**Formation energy and volume per atom of crystals that contain aluminium**

The formation energy and volume per atom given here for 9 crystals that contain aluminium are calculated values (PBEsol, the unnamed code). Whether each of these crystals can be made is not determined by these calculations, and some are known only on paper.

```json
[
  {"crystal": "AlGaIn3Sb5 (Cm)", "formation energy (eV/atom)": -0.09, "volume per atom (Å³)": 32.19},
  {"crystal": "AlGaAg2As2I2 (C2)", "formation energy (eV/atom)": -0.18, "volume per atom (Å³)": 28.15},
  {"crystal": "Al2BiP (R3m)", "formation energy (eV/atom)": -0.11, "volume per atom (Å³)": 25.66},
  {"crystal": "Al3Ag3AuSb (Pmm2)", "formation energy (eV/atom)": -0.04, "volume per atom (Å³)": 18.19},
  {"crystal": "NbAl5 (P-3m1)", "formation energy (eV/atom)": -0.03, "volume per atom (Å³)": 16.61},
  {"crystal": "Al2B4AsP5 (Pmm2)", "formation energy (eV/atom)": -0.22, "volume per atom (Å³)": 14.51},
  {"crystal": "AlCuAg (C2/m)", "formation energy (eV/atom)": -0.08, "volume per atom (Å³)": 14.35},
  {"crystal": "Al5CoPd3 (Imm2)", "formation energy (eV/atom)": -0.62, "volume per atom (Å³)": 13.94},
  {"crystal": "Ti2Al3Co3 (R3m)", "formation energy (eV/atom)": 0.05, "volume per atom (Å³)": 13.85}
]
```

Within this table, the volume per atom cannot be inferred from the formation energy. The two show no clear trend. Of the crystals in the table, AlGaIn3Sb5 has the largest volume per atom (32.19 Å³) and Ti2Al3Co3 the smallest volume per atom (13.85 Å³).